Shear modulus, density, longitudinal speed of sound and transverse speed of sound of crystals that contain oxygen

What follows are the calculated shear modulus, density, longitudinal speed of sound and transverse speed of sound of 11 crystals that contain oxygen. The method was PET-OMat-S, and the program was UPET.

\begin{tabular}{lrrrr}
\hline
crystal & shear modulus (GPa) & density (g/cm³) & longitudinal speed of sound (km/s) & transverse speed of sound (km/s) \\
\hline
CuRhO2 (R-3m) & 32 & 6.873 & 5.39 & 2.16 \\
HfCoO3 (R-3) & 59 & 8.090 & 5.34 & 2.71 \\
La2MnCoO6 (Fm-3m) & 60 & 6.794 & 6.15 & 2.98 \\
Na2WSnO6 (R-3) & 64 & 6.052 & 6.05 & 3.24 \\
Ti2ZnNiO6 (R3) & 67 & 4.981 & 7.26 & 3.68 \\
MnCoSn2O6 (R3) & 71 & 6.197 & 6.39 & 3.39 \\
WSn3O8 (Immm) & 80 & 7.357 & 6.28 & 3.29 \\
CrMoO6 (P4/mmm) & 84 & 3.771 & 7.77 & 4.73 \\
Ir2WMoO8 (P-1) & 86 & 9.518 & 6.01 & 3.01 \\
NbV2SnO8 (Immm) & 89 & 5.312 & 7.49 & 4.10 \\
BaSrHf2O6 (Fm-3m) & 99 & 7.760 & 6.14 & 3.58 \\
\hline
\end{tabular}

In most cases, the crystals with the higher transverse speed of sound also show the higher shear modulus. Ti2ZnNiO6 and Ir2WMoO8 go against this tendency. Ti2ZnNiO6 has the higher transverse speed of sound, 3.68 km/s against 3.01 km/s. Yet its shear modulus is lower, 67 GPa against 86 GPa. CrMoO6 and BaSrHf2O6 also go against the trend. CrMoO6 has the higher transverse speed of sound, at 4.73 km/s against 3.58 km/s. Yet its shear modulus of 84 GPa is lower than the 99 GPa of BaSrHf2O6. At the top of the shear modulus scale sits BaSrHf2O6, with 99 GPa. At the bottom sits CuRhO2, with 32 GPa.